## Worked example with films with (11-20) faces and their surface energy and mean nearest-neighbour distance

For this exercise we took 17 films with (11-20) faces and calculated their surface energy and mean nearest-neighbour distance with SevenNet-l3i5, using SevenNet 0.13.0. The results are in the table.

```
crystal            crystal structure    film  surface energy (J/m²)  mean nearest-neighbour distance (Å)
CuCl(11-20)                 wurtzite   3.7 Å                    0.0                                2.237
Cs2PtI3Cl3(11-20)                R3m  12.1 Å                    0.0                                2.752
SrCa4S5(11-20)                  R-3m   4.0 Å                    0.7                                2.674
LiNbO3(11-20)                    R3c   5.2 Å                    0.7                                1.882
Al2AsP(11-20)                    R3m  17.7 Å                    0.8                                2.390
Si2GeC(11-20)                    R3m   5.2 Å                    0.8                                2.011
ZrSiC2(11-20)                 P6_3mc   6.6 Å                    0.9                                1.938
AlInO3(11-20)                    R3c   5.2 Å                    1.1                                1.934
LiTaO3(11-20)                    R3c   7.8 Å                    1.2                                1.917
ThAl2(11-20)                  P6/mmm   4.4 Å                    1.3                                2.811
Zr2InC(11-20)               P6_3/mmc   6.7 Å                    1.4                                2.382
TiSiC2(11-20)                    R3m   7.9 Å                    1.7                                1.899
Fe3Co2Ni(11-20)                P-3m1   4.0 Å                    1.8                                2.331
CrP(11-20)                 NiAs type   4.5 Å                    1.8                                2.238
TaNbC2(11-20)                  P-6m2   5.6 Å                    2.0                                2.125
ZrHfCN(11-20)                   P3m1   8.0 Å                    2.3                                2.202
Ir(11-20)                        hcp   4.1 Å                    2.7                                2.572
```

In this set of crystals, the surface energy told us little about the mean nearest-neighbour distance. We saw no clear pattern between them. Looking down the mean nearest-neighbour distance column, we found the largest value for ThAl2(11-20) (2.811 Å) and the smallest for LiNbO3(11-20) (1.882 Å).